Using VASP with rSCAN, we computed the effective hole mass, effective electron mass and mean nearest-neighbour distance of 15 crystals that contain indium. The table summarizes the results. Mean atomic mass is set by the formula alone and is not a calculated quantity.

```
crystal            hole mass (mₑ)  electron mass (mₑ)  mean atomic mass (u)  mean nearest-neighbour distance (Å)
In3As2P (P3m1)               0.06               0.024                    88                                2.598
InP (zinc blende)            0.16               0.074                    73                                2.554
GaInP2 (P-4m2)               0.20               0.107                    62                                2.424
InBP2 (P-4m2)                0.22               0.297                    47                                2.179
Al3InAs4 (R3m)               0.25               0.319                    62                                2.472
AlGaInP3 (P3m1)              0.27               0.153                    51                                2.393
Al3InP4 (R3m)                0.37               0.339                    40                                2.381
LiInTe2 (I-42d)              0.41               0.242                    94                                2.779
InAlN2 (P3m1)                0.50               0.177                    42                                1.948
YSc2InN4 (Pmm2)              0.51               0.311                    44                                2.275
SrIn2Se4 (Cccm)              0.70               0.226                    90                                2.680
Al3InO4 (Amm2)               0.98               0.936                    32                                1.929
ScInN2 (P-4m2)               1.13               0.280                    47                                2.120
ScInO3 (C2/m)                2.73               0.431                    42                                2.053
AlInO3 (R3m)                 4.41               0.321                    38                                1.969
```

On the whole, entries whose effective electron mass is larger also show a larger effective hole mass. Al3InAs4 runs against this trend: its effective electron mass is larger than that of SrIn2Se4 (0.319 mₑ against 0.226 mₑ), yet its effective hole mass, at 0.25 mₑ, is smaller than the 0.70 mₑ of SrIn2Se4. Likewise, the effective hole mass of Al3InP4 is smaller than that of ScInN2 (0.37 mₑ against 1.13 mₑ), even though Al3InP4 has the larger effective electron mass, 0.339 mₑ compared with 0.280 mₑ. The largest effective hole mass in the table belongs to AlInO3 (4.41 mₑ), the smallest to In3As2P (0.06 mₑ).